Crystals that contain oxygen: maximum zone-centre phonon frequency without LO shift, volume per atom, formation energy and band gap

Below are the maximum zone-centre phonon frequency without LO shift, volume per atom, formation energy and band gap of 10 crystals that contain oxygen. All values were calculated with PBE using the unnamed code.

| crystal | structure | max. phonon at Γ, no LO shift (cm⁻¹) | volume per atom (Å³) | formation energy (eV/atom) | band gap (eV) |
|---|---|---|---|---|---|
| InCuO | Pma2 | 590 | 18.13 | -0.468 | 0.0 |
| VSn2SbO6 | Amm2 | 812 | 18.01 | -1.563 | 1.3 |
| ZrGe3Sn2O9 | P-3m1 | 863 | 14.24 | -1.414 | 2.1 |
| NaYZr2O6 | Fm-3m | 874 | 13.96 | -2.893 | 2.5 |
| ScPb2SbO6 | Fm-3m | 755 | 13.71 | -1.812 | 2.7 |
| Ti2Ge3SnO9 | P4/mmm | 821 | 12.25 | -1.629 | 1.4 |
| TiIr2RuO8 | Pmmm | 738 | 10.80 | -1.370 | 0.0 |
| Zr3GeO8 | I4/mmm | 657 | 10.80 | -2.685 | 0.0 |
| Mg4V2O9 | P-3c1 | 770 | 10.23 | -2.529 | 2.0 |
| TiSiO4 | P-42_1m | 834 | 9.31 | -2.732 | 1.6 |

The table shows a tendency for a higher maximum zone-centre phonon frequency without LO shift to go along with a larger band gap. Not every pair follows this. For TiSiO4, the maximum zone-centre phonon frequency without LO shift is higher than for ScPb2SbO6 (834 cm⁻¹ against 755 cm⁻¹), but the band gap is smaller (1.6 eV against 2.7 eV).

With PBE, calculated band gaps usually come out smaller than measured values.